Using SIESTA, the minimum direct gap and density were calculated at the WC level for 10 crystals of space group P3m1, and the values are summarised in the following table. The mean atomic mass is not a calculated quantity but follows directly from the chemical formula.

| crystal | mean atomic mass (u) | minimum direct gap (eV) | density (g/cm³) |
|---|---|---|---|
| ScAlN2 | 25 | 3.277 | 3.4 |
| Al2BN3 | 18 | 3.961 | 3.3 |
| Mg2SeS | 40 | 2.649 | 2.7 |
| MgZnO2 | 30 | 1.800 | 4.2 |
| ScCuS2 | 43 | 1.514 | 4.1 |
| MgZn2CdTe4 | 97 | 0.979 | 5.1 |
| Mg3Cd3Se5S | 70 | 1.269 | 4.4 |
| ScGaO3 | 33 | 2.523 | 5.0 |
| Al2GaP3 | 36 | 2.016 | 2.9 |
| B2SbAs | 55 | 1.091 | 5.6 |

The highest density in the table is that of B2SbAs (5.6 g/cm³), and the lowest is that of Mg2SeS (2.7 g/cm³). The minimum direct gap broadly decreases as the density increases across the table. This tendency is not without exceptions. ScGaO3 has a higher density than ScCuS2 (5.0 g/cm³ against 4.1 g/cm³), yet its minimum direct gap is larger (2.523 eV against 1.514 eV).